Calculated distance to the site's neighbours, change in volume per atom and density of states near the Fermi level for a set of selenium-doped crystals

For 16 selenium-doped crystals, the distance to the site's neighbours, change in volume per atom and density of states near the Fermi level given here were obtained from calculations with r2SCAN, performed in VASP.

```
crystal   crystal structure                      defect  mean distance to neighbours (Å)  change in volume (%)  DOS within 0.4 eV of the Fermi level (states/eV per atom)
YIn3N4                Pm-3m  Se-doped, cell of 32 atoms                             2.62                   5.7                                                      0.050
In8As5N3              I-4m2  Se-doped, cell of 32 atoms                             2.71                   0.5                                                      0.095
YB4                  P4/mbm  Se-doped, cell of 40 atoms                             2.09                   4.6                                                      0.129
ReB2               P6_3/mmc  Se-doped, cell of 24 atoms                             2.09                   5.1                                                      0.148
Al2PN                  R-3m  Se-doped, cell of 28 atoms                             2.52                   2.0                                                      0.162
SrHfSb2                R-3m  Se-doped, cell of 28 atoms                             3.07                  -1.4                                                      0.225
Ir3S8                   R-3  Se-doped, cell of 33 atoms                             2.42                   1.0                                                      0.258
Hf2TiCN2               P3m1  Se-doped, cell of 24 atoms                             2.47                   5.1                                                      0.289
NbWC2                 P-6m2  Se-doped, cell of 32 atoms                             2.51                   4.3                                                      0.311
HfTaN2                P-6m2  Se-doped, cell of 36 atoms                             2.44                   3.9                                                      0.325
Ta6C2N                 P312  Se-doped, cell of 27 atoms                             2.41                   4.3                                                      0.333
Cu3AsS4               P-43m  Se-doped, cell of 32 atoms                             2.40                   1.1                                                      0.350
MoP                 WC type  Se-doped, cell of 36 atoms                             2.51                   0.8                                                      0.383
Nb2CS              P6_3/mmc  Se-doped, cell of 32 atoms                             2.69                   0.9                                                      0.426
Ti8C5                  R-3m  Se-doped, cell of 26 atoms                             2.46                   6.7                                                      0.460
Cs2TiPCl              P-6m2  Se-doped, cell of 35 atoms                             2.63                   1.3                                                      0.502
```

Within this table, the density of states near the Fermi level and the change in volume per atom show no clear relation to each other. Taken as a group, the 3 crystals that contain titanium reach a mean density of states near the Fermi level of 0.417 states/eV per atom. The mean for the rest of the table is 0.246 states/eV per atom. The values of the density of states near the Fermi level span the interval between 0.050 states/eV per atom, found for Se-doped YIn3N4, and 0.502 states/eV per atom, found for Se-doped Cs2TiPCl.